**Results for crystals that contain tantalum: formation energy and density of states at the Fermi level**

Listed here are formation energy and density of states at the Fermi level for 12 crystals that contain tantalum. The values were obtained from calculations with PBE in CP2K.

```
crystal	structure	formation energy (eV/atom)	DOS at the Fermi level (states/eV per atom)
TaO2	I4_1/amd	-2.640	0.2
TaO2	rutile	-2.636	0.4
HfTa3N4	P4/mmm	-1.212	0.4
Ta2NbC3	P-3m1	-0.680	0.3
Ta6Si2B	P-62m	-0.460	1.0
TaCr2MoCN3	P3m1	-0.443	0.4
Ta3Ru3SiGe2	P-6	-0.399	0.7
Ta2SiGe	Pmmm	-0.109	0.4
TaW	Cmmm	-0.057	0.8
ZrTaCu2	Pmma	0.041	1.1
TiTa	Cmmm	0.071	1.8
TaWC2	P3m1	0.200	0.6
```

The density of states at the Fermi level is highest for TiTa and lowest for TaO2 (I4_1/amd), with values of 1.8 states/eV per atom and 0.2 states/eV per atom respectively. Where the density of states at the Fermi level is higher, the formation energy is usually higher too. An exception is seen for Ta6Si2B and Ta2SiGe: Ta6Si2B has the higher density of states at the Fermi level of the two (1.0 states/eV per atom against 0.4 states/eV per atom), yet its formation energy is lower (−0.460 eV/atom against −0.109 eV/atom).